Crystals of space group C2/m: bulk modulus, longitudinal speed of sound, Poisson's ratio and density

Below are 19 crystals of space group C2/m with their bulk modulus, longitudinal speed of sound, Poisson's ratio and density. All values were calculated with PBEsol using the unnamed code.

```
crystal      bulk modulus (GPa)  longitudinal speed of sound (km/s)  Poisson's ratio  density (g/cm³)
TiNbCN                    301.3                                 9.1           0.2334            6.773
Hf2Nb4C3                  202.1                                 5.9           0.2810            9.782
Y3Sc2AlN6                 185.6                                 8.2           0.2256            5.223
Ti2Co3Pt2Ir               183.5                                 5.2           0.2033           13.627
ReGe2                     174.4                                 5.2           0.2507           11.581
Mg2VO3                    167.4                                 8.6           0.2153            4.382
AlInCu2O4                 153.6                                 6.2           0.3404            5.871
GaIn2Cu3O6                144.6                                 5.6           0.3599            6.402
GdGa3O6                   130.0                                 5.8           0.3019            6.152
Ta2I                      113.6                                 3.8           0.2809           13.252
SrCa4O5                   109.1                                 7.4           0.2244            3.835
Al5Ni                     107.4                                 6.8           0.3152            3.673
SrCaO4                     79.8                                 5.7           0.3090            3.953
Cd5PbS6                    77.8                                 4.4           0.3086            6.468
SrCaZn4P4                  72.7                                 5.5           0.2382            4.434
HgSn5Se6                   57.1                                 3.5           0.3562            6.827
Mg6Te5Se                   51.6                                 4.5           0.2285            4.811
GeSn2Te2Se2                48.8                                 3.3           0.3748            6.285
Sn5PbTe6                   46.6                                 3.5           0.2359            6.893
```

On the whole, the longitudinal speed of sound rises with the bulk modulus. For Ti2Co3Pt2Ir and Al5Ni the order is different: Ti2Co3Pt2Ir has the higher bulk modulus (183.5 GPa versus 107.4 GPa), while its longitudinal speed of sound (5.2 km/s) is lower than that of Al5Ni (6.8 km/s). ReGe2 relative to SrCa4O5 is a further case. Its bulk modulus is higher (174.4 GPa and 109.1 GPa respectively), whereas its longitudinal speed of sound is lower (5.2 km/s and 7.4 km/s respectively). Y3Sc2AlN6 (185.6 GPa) and Ti2Co3Pt2Ir (183.5 GPa) differ little in bulk modulus. Their longitudinal speed of sound, however, is 8.2 km/s and 5.2 km/s respectively.